## Crystals of space group Fd-3m: calculated density and lattice parameter a

The density and lattice parameter a of 7 crystals of space group Fd-3m were determined by rigid-ion Morse calculations in LAMMPS and are presented below. The mean atomic mass is fixed by the chemical formula and therefore does not depend on the calculations.

\begin{tabular}{lrrr}
\hline
crystal & mean atomic mass (u) & density (g/cm³) & a (Å) \\
\hline
Gd2Sn2O7 & 60 & 7.462 & 10.573 \\
Sc2Sn2O7 & 40 & 5.448 & 10.232 \\
Sc2Ti2O7 & 27 & 4.051 & 9.919 \\
Sc2Si2O7 & 23 & 4.021 & 9.483 \\
CaMgO2 & 24 & 3.461 & 9.044 \\
TiO2 & 27 & 1.899 & 8.236 \\
GeO2 & 35 & 2.784 & 7.933 \\
\hline
\end{tabular}

The density ranges from 1.899 g/cm³ for TiO2 to 7.462 g/cm³ for Gd2Sn2O7. Crystals with a larger lattice parameter a tend to have a higher density. One departure from the trend concerns TiO2 and GeO2: the lattice parameter a of TiO2 is larger (8.236 Å versus 7.933 Å), yet its density (1.899 g/cm³) is lower than that of GeO2 (2.784 g/cm³).